## A table of band gap, Poisson's ratio and Young's modulus for crystals that contain tellurium

The band gap, Poisson's ratio and Young's modulus of 14 crystals that contain tellurium were calculated with r2SCAN in VASP, and the results are collected in the following table. Unlike the other columns, the mean atomic mass needs no calculation of this kind, since it follows from the formula.

| crystal | mean atomic mass (u) | band gap (eV) | Poisson's ratio | Young's modulus (GPa) |
|---|---|---|---|---|
| WTeO6 (P4/mmm) | 50.93 | 1.184 | 0.2484 | 356 |
| Mg2TeS (R3m) | 52.07 | 2.070 | 0.3368 | 45 |
| MgTe (wurtzite) | 75.95 | 3.159 | 0.3408 | 36 |
| Mg3CdTe4 (P-43m) | 86.97 | 2.397 | 0.3396 | 37 |
| SrCaTe2 (P4/mmm) | 95.72 | 2.058 | 0.2344 | 59 |
| Sn2TeS (P4/mmm) | 99.27 | 0.000 | 0.2516 | 73 |
| Cd4TeSe3 (Pmm2) | 101.77 | 0.839 | 0.3602 | 41 |
| FeTe2 (Pnnm) | 103.68 | 0.397 | 0.1777 | 189 |
| Sn4TeSe3 (Cmmm) | 104.92 | 0.000 | 0.2481 | 76 |
| Cd2TeSe (R3m) | 107.85 | 0.633 | 0.3541 | 40 |
| MgHgTe2 (P-4m2) | 120.02 | 0.987 | 0.3424 | 37 |
| Pb4Te3Se (Pmmm) | 161.32 | 0.668 | 0.2475 | 67 |
| HgPbTe2 (P4/mmm) | 165.75 | 0.000 | 0.3367 | 42 |
| HgPb3Te4 (Pm-3m) | 166.57 | 0.000 | 0.2895 | 54 |

The Poisson's ratio ranges from 0.1777 for FeTe2 up to 0.3602 for Cd4TeSe3. There is a general tendency for the Poisson's ratio to be lower in crystals whose Young's modulus is higher, even if not every pair follows it. A case that runs against it is WTeO6, whose Young's modulus of 356 GPa exceeds the 59 GPa of SrCaTe2, while its Poisson's ratio of 0.2484 is higher than the value for SrCaTe2, 0.2344. Averaging the Poisson's ratio over the 3 crystals that contain cadmium gives 0.3513, compared with 0.2776 for the rest.